# Maximum shift of a host atom and outward shift of the neighbours of niobium vacancies

VASP was used to calculate the maximum shift of a host atom and outward shift of the neighbours of 15 niobium vacancies with PBEsol, and the results were entered in the table.

```json
[
  {"crystal": "Nb3Sb", "crystal structure": "Pm-3n", "defect": "Nb vacancy, cell of 31 atoms", "max. shift of a host atom (Å)": 0.045, "mean outward shift of neighbours (Å)": 0.0},
  {"crystal": "NbS2", "crystal structure": "–", "defect": "Nb vacancy, sheet, cell of 35 atoms", "max. shift of a host atom (Å)": 0.146, "mean outward shift of neighbours (Å)": 0.1},
  {"crystal": "Ti2NbN3", "crystal structure": "I4/mmm", "defect": "Nb vacancy, cell of 29 atoms", "max. shift of a host atom (Å)": 0.107, "mean outward shift of neighbours (Å)": 0.0},
  {"crystal": "Nb3Sn", "crystal structure": "Pm-3n", "defect": "Nb vacancy, cell of 31 atoms", "max. shift of a host atom (Å)": 0.060, "mean outward shift of neighbours (Å)": 0.0},
  {"crystal": "Na2TaNbO6", "crystal structure": "R-3", "defect": "Nb vacancy, cell of 39 atoms", "max. shift of a host atom (Å)": 0.327, "mean outward shift of neighbours (Å)": 0.0},
  {"crystal": "TaNbCN", "crystal structure": "P6_3mc", "defect": "Nb vacancy, −0.8% biaxial strain in the (0001) plane, cell of 31 atoms", "max. shift of a host atom (Å)": 0.195, "mean outward shift of neighbours (Å)": 0.0},
  {"crystal": "TaNbO5", "crystal structure": "P2/m", "defect": "Nb vacancy, cell of 27 atoms", "max. shift of a host atom (Å)": 0.830, "mean outward shift of neighbours (Å)": 0.1},
  {"crystal": "Li2NbSbO6", "crystal structure": "R3", "defect": "Nb vacancy, cell of 39 atoms", "max. shift of a host atom (Å)": 0.399, "mean outward shift of neighbours (Å)": 0.1},
  {"crystal": "NbO2", "crystal structure": "I4_1/a", "defect": "Nb vacancy, cell of 23 atoms", "max. shift of a host atom (Å)": 0.454, "mean outward shift of neighbours (Å)": 0.2},
  {"crystal": "TaNb2P3", "crystal structure": "Cm", "defect": "Nb vacancy (site 4 of 4), cell of 35 atoms", "max. shift of a host atom (Å)": 0.092, "mean outward shift of neighbours (Å)": -0.1},
  {"crystal": "TaNbMn4", "crystal structure": "F-43m", "defect": "Nb vacancy, cell of 23 atoms", "max. shift of a host atom (Å)": 0.142, "mean outward shift of neighbours (Å)": -0.1},
  {"crystal": "BaSrNb2O6", "crystal structure": "Fm-3m", "defect": "Nb vacancy, cell of 29 atoms", "max. shift of a host atom (Å)": 0.465, "mean outward shift of neighbours (Å)": 0.1},
  {"crystal": "Nb5Se4", "crystal structure": "I4/m", "defect": "Nb vacancy (12-fold site), cell of 26 atoms", "max. shift of a host atom (Å)": 0.083, "mean outward shift of neighbours (Å)": 0.0},
  {"crystal": "NaNbO3", "crystal structure": "R-3", "defect": "Nb vacancy, cell of 39 atoms", "max. shift of a host atom (Å)": 0.582, "mean outward shift of neighbours (Å)": 0.4},
  {"crystal": "TaNb3O8", "crystal structure": "Cmmm", "defect": "Nb vacancy (site 2 of 2), cell of 23 atoms", "max. shift of a host atom (Å)": 0.255, "mean outward shift of neighbours (Å)": 0.1}
]
```

The table showed a tendency for crystals of larger outward shift of the neighbours to have a larger maximum shift of a host atom. The tendency did not hold for the Nb vacancy in Nb3Sb and the Nb vacancy in TaNbMn4. With a larger outward shift of the neighbours (0.0 Å against −0.1 Å), the Nb vacancy in Nb3Sb nevertheless had the smaller maximum shift of a host atom of the two (0.045 Å against 0.142 Å).